Films that contain zinc and their calculated surface energy, band gap and electron affinity

Calculated values of the surface energy, band gap and electron affinity are reported for 10 films that contain zinc. All calculations were performed with the unnamed code at the r2SCAN level.

| crystal | crystal structure | film | surface energy (J/m²) | band gap (eV) | electron affinity (eV) |
|---|---|---|---|---|---|
| MgZnO2(11-20) | P3m1 | 9.8 Å | 1.34 | 2.600 | 3.2 |
| Mg2ZnCdSe4(100) | I-42m | 14.8 Å | 1.14 | 0.882 | 5.3 |
| LaZnPO(100) | P4/nmm | 8.0 Å | 0.97 | 1.570 | 2.4 |
| Zn2BeTeSe2(11-20) | P3m1 | 8.0 Å | 0.41 | 2.583 | 3.3 |
| ZnTe(11-20) | P6_422 | 7.1 Å | 0.36 | 0.888 | 4.1 |
| ZnHgS2(10-10) | P6_3mc | 6.8 Å | 0.33 | 1.292 | 4.4 |
| Zn2CdTe3(100) | I-4m2 | 6.6 Å | 0.31 | 1.877 | 3.5 |
| Zn3Hg2SeS4(11-20) | R3m | 7.9 Å | 0.30 | 1.740 | 4.3 |
| MgZn2Te3(100) | Imm2 | 4.4 Å | 0.27 | 3.063 | 2.7 |
| MgZn2Cd2Te5(11-20) | R3m | 4.5 Å | 0.24 | 2.718 | 3.0 |

Crystals with a larger band gap tend to show a smaller electron affinity. An exception is provided by MgZnO2(11-20) and LaZnPO(100): MgZnO2(11-20) has the larger band gap (2.600 eV against 1.570 eV), yet its electron affinity is larger (3.2 eV against 2.4 eV). The mean electron affinity is 4.3 eV for the 3 members that contain selenium and 3.3 eV for the remainder of the set. With 5.3 eV, the electron affinity of Mg2ZnCdSe4(100) is the largest in the set. The smallest electron affinity, 2.4 eV, is calculated for LaZnPO(100). Although the band gaps of Mg2ZnCdSe4(100) and ZnTe(11-20) are almost equal, at 0.882 eV and 0.888 eV, their electron affinities differ markedly, at 5.3 eV and 4.1 eV.